A table of 14 crystals of space group C2/m is given below, with the density, volume per atom and density of states near the Fermi level of each. These quantities were computed with PBEsol, and GPAW 26.7.0 was used for the calculations.

| crystal | density (g/cm³) | volume per atom (Å³) | DOS within 0.2 eV of the Fermi level (states/eV per atom) |
|---|---|---|---|
| TiAl | 3.91 | 15.9 | 0.652 |
| Al2NiB6 | 4.00 | 8.2 | 0.225 |
| BiP6 | 5.10 | 18.4 | 0.404 |
| CaZnAg | 5.58 | 21.2 | 0.555 |
| Cd3SnTe2Se2 | 7.11 | 25.4 | 0.133 |
| Zr4CuAg | 7.56 | 19.6 | 0.666 |
| In4Cu | 7.84 | 22.1 | 0.436 |
| Ti2TaVC4 | 7.84 | 9.9 | 0.368 |
| Ag3BiSe4 | 7.93 | 22.2 | 0.384 |
| TaMoSi2Ge2 | 9.04 | 14.6 | 0.282 |
| Nb2Mo3 | 9.79 | 16.1 | 0.572 |
| WAs2 | 11.04 | 16.7 | 0.390 |
| Zr2Hf2CuAu | 11.43 | 19.4 | 0.555 |
| Ta2NbMoC4 | 11.54 | 10.8 | 0.320 |

From these values, no clear connection between density and density of states near the Fermi level can be drawn. The highest density in the table is found for Ta2NbMoC4 (11.54 g/cm³), and the lowest density for TiAl (3.91 g/cm³).